Fermi velocity and density of states near the Fermi level computed for a set of crystals that contain chlorine

The values of Fermi velocity and density of states near the Fermi level shown here for 7 crystals that contain chlorine were obtained from calculations with r2SCAN, run in GPAW. The geometries of the crystals come from an earlier relaxation with PBEsol. The mean atomic mass depends only on the formula of a crystal and is therefore not part of the calculated results.

| crystal | mean Fermi velocity (×10⁵ m/s) | mean atomic mass (u) | DOS within 0.2 eV of the Fermi level (states/eV per atom) |
|---|---|---|---|
| Co2NCl (P3m1) | 2.519 | 41.83 | 0.65 |
| Cu2NCl (C2) | 3.716 | 44.14 | 0.41 |
| Ga2SbCl (R-3m) | 6.033 | 74.16 | 0.41 |
| In2PCl (R-3m) | 5.909 | 74.02 | 0.35 |
| Ni2NCl (P-4m2) | 1.347 | 41.71 | 0.35 |
| Ga2PCl (R-3m) | 7.133 | 51.47 | 0.31 |
| Cd2SbCl (R3m) | 3.793 | 95.51 | 0.17 |

Among these crystals, Ga2PCl has the highest Fermi velocity, 7.133 ×10⁵ m/s, and Ni2NCl has the lowest, 1.347 ×10⁵ m/s. As a rule, though not without exceptions, the mean atomic mass is higher for crystals whose Fermi velocity is higher. A departure from this pattern is seen for Ga2PCl and Cd2SbCl. Their Fermi velocities are 7.133 ×10⁵ m/s and 3.793 ×10⁵ m/s, so Ga2PCl has the higher Fermi velocity, but the mean atomic masses are 51.47 u and 95.51 u, so the mean atomic mass of Ga2PCl is lower. Separating the table into crystals that contain nitrogen and those that do not gives mean Fermi velocities of 2.527 ×10⁵ m/s for the 3 in the first group and 5.717 ×10⁵ m/s for the rest.